Band gap, formation energy, density and mean nearest-neighbour distance for a set of crystals that contain sulfur

Using VASP with PBE, we calculated the band gap, formation energy, density and mean nearest-neighbour distance of 14 crystals that contain sulfur. Here are the numbers.

| crystal | structure | band gap (eV) | formation energy (eV/atom) | density (g/cm³) | mean nearest-neighbour distance (Å) |
|---|---|---|---|---|---|
| CaBe6CdS8 | P-42m | 3.015 | −0.936 | 2.72 | 2.22 |
| Mg2Pb4SeS5 | P3m1 | 1.320 | −0.679 | 4.87 | 2.67 |
| Mo2TeSO12 | I4mm | 1.075 | −1.204 | 3.63 | 1.71 |
| NaAlS2 | P3m1 | 0.677 | −0.967 | 1.99 | 2.31 |
| BaSnS3 | P6_3/mmc | 0.436 | −1.008 | 4.38 | 2.76 |
| Na2BiSbSeS3 | Imm2 | 0.361 | −0.663 | 4.76 | 2.80 |
| Tl3S3N | R3m | 0.270 | 0.086 | 6.63 | 2.31 |
| ScNbS3 | R-3 | 0.000 | −1.423 | 3.91 | 2.52 |
| Rb2HfCdS4 | P-6m2 | 0.000 | −0.874 | 3.80 | 2.65 |
| Hg4As2S | P4/mmm | 0.000 | 0.196 | 9.10 | 2.82 |
| CrPS2O2 | Cmmm | 0.000 | −0.779 | 3.85 | 1.95 |
| Nb2InAsS4 | P-3m1 | 0.000 | −0.786 | 5.13 | 2.54 |
| Zn5CdTeS5 | P3m1 | 0.000 | −0.655 | 4.48 | 2.41 |
| BaSrGe2S6 | P-6m2 | 0.000 | −0.861 | 3.96 | 2.61 |

There is a tendency for a higher density to come with a higher formation energy, with some exceptions. One exception is ScNbS3 compared with CaBe6CdS8: ScNbS3 has the higher density of the two (3.91 g/cm³ against 2.72 g/cm³), yet its formation energy is lower (−1.423 eV/atom against −0.936 eV/atom). BaSnS3 is another exception: its density is higher than that of Rb2HfCdS4 (4.38 g/cm³ against 3.80 g/cm³), yet its formation energy is lower (−1.008 eV/atom against −0.874 eV/atom).

PBE typically underestimates band gaps relative to measured values. PBE usually gives volumes slightly larger than measured, and so densities slightly too low.